# Table of mean nearest-neighbour distance and density for crystals that contain silver

Below are the mean nearest-neighbour distance and density of 13 crystals that contain silver. They were calculated with r2SCAN. The program was the unnamed code. The mean atomic mass is not a result of the calculations. It follows from the formula of each crystal.

```
crystal,structure,mean nearest-neighbour distance (Å),mean atomic mass (u),density (g/cm³)
Ag3Sn,Cu3Au type,2.99,111,9.73
CuAg5Sn2,Pmm2,2.89,105,9.65
Zr4Ti4CdAg3,I4mm,2.86,83,7.08
InFeAgPd,F-43m,2.77,96,9.75
Na2CuAgI4,P-42m,2.77,91,4.06
NaSc2AgSe4,P4/mmm,2.74,67,5.20
AlCuAg,Imm2,2.60,66,7.67
Cu2AgSb,P-6m2,2.55,89,8.31
In2CuAgSe4,I-4,2.50,90,5.67
LaAgSO,P3m1,2.42,74,5.53
Al2Ag2Se3S,C2,2.38,67,4.72
AgBiO2,P6_3/mmc,2.14,87,7.88
LiNb2AgO6,R3,1.96,40,5.65
```

No crystal in the table has a mean nearest-neighbour distance above that of Ag3Sn, which is 2.99 Å. None has a mean nearest-neighbour distance below that of LiNb2AgO6, which is 1.96 Å. Crystals with a larger mean nearest-neighbour distance mostly have a higher mean atomic mass as well. AlCuAg and AgBiO2 go against this tendency. The mean nearest-neighbour distance of AlCuAg is larger, at 2.60 Å against 2.14 Å. Yet its mean atomic mass is lower, at 66 u against 87 u. Likewise, Zr4Ti4CdAg3 has a larger mean nearest-neighbour distance than In2CuAgSe4, with 2.86 Å against 2.50 Å. Despite this, the mean atomic mass of Zr4Ti4CdAg3 is lower than that of In2CuAgSe4, with 83 u against 90 u. The mean nearest-neighbour distance is almost equal for InFeAgPd (2.77 Å) and NaSc2AgSe4 (2.74 Å). The mean atomic mass is not. It is 96 u for InFeAgPd and 67 u for NaSc2AgSe4.